This table holds calculated mean nearest-neighbour distance, density of states near the Fermi level and work function for 10 films that contain tantalum. The method is PBE, and the program is Quantum ESPRESSO.

```
crystal,crystal structure,film,mean nearest-neighbour distance (Å),DOS within 0.2 eV of the Fermi level (states/eV per atom),work function (eV)
Ti4Ta(10-10),–,"13 Å, Ta at the surface",2.8102,1.4,4.644
TiTa2Mo3(100),–,"10 Å, Ti at the surface",2.6937,1.2,3.625
Ta2RuW2Mo(010),–,"14 Å, Ru at the surface",2.6807,0.7,4.447
Ta4NiRu(100),I422,12.5 Å,2.5861,1.1,4.023
TaNiSi2(100),Pmn2_1,4.1 Å,2.3571,0.6,4.367
TiTaAlC(11-20),R3m,7.7 Å,2.2631,0.6,3.577
TaC(001),–,"11 Å, Ta at the surface",2.1854,0.3,3.605
TaN(11-20),WC type,8.9 Å,2.1604,0.5,4.453
TaVN2(100),Imm2,7.2 Å,2.0563,0.7,4.265
TiTaO4(010),Cmmm,10.2 Å,1.9659,0.4,4.211
```

The mean nearest-neighbour distance ranges from 1.9659 Å for TiTaO4(010) up to 2.8102 Å for Ti4Ta(10-10). Crystals with a larger mean nearest-neighbour distance mostly have a higher density of states near the Fermi level too.

TaVN2(100) and TaNiSi2(100) are one counterexample. The mean nearest-neighbour distance of TaNiSi2(100) (2.3571 Å) is larger than that of TaVN2(100) (2.0563 Å), but the density of states near the Fermi level of TaNiSi2(100) (0.6 states/eV per atom) is lower than that of TaVN2(100) (0.7 states/eV per atom). TiTa2Mo3(100) (mean nearest-neighbour distance 2.6937 Å) and Ta2RuW2Mo(010) (mean nearest-neighbour distance 2.6807 Å) are nearly level in mean nearest-neighbour distance. In density of states near the Fermi level they differ clearly, 1.2 states/eV per atom against 0.7 states/eV per atom.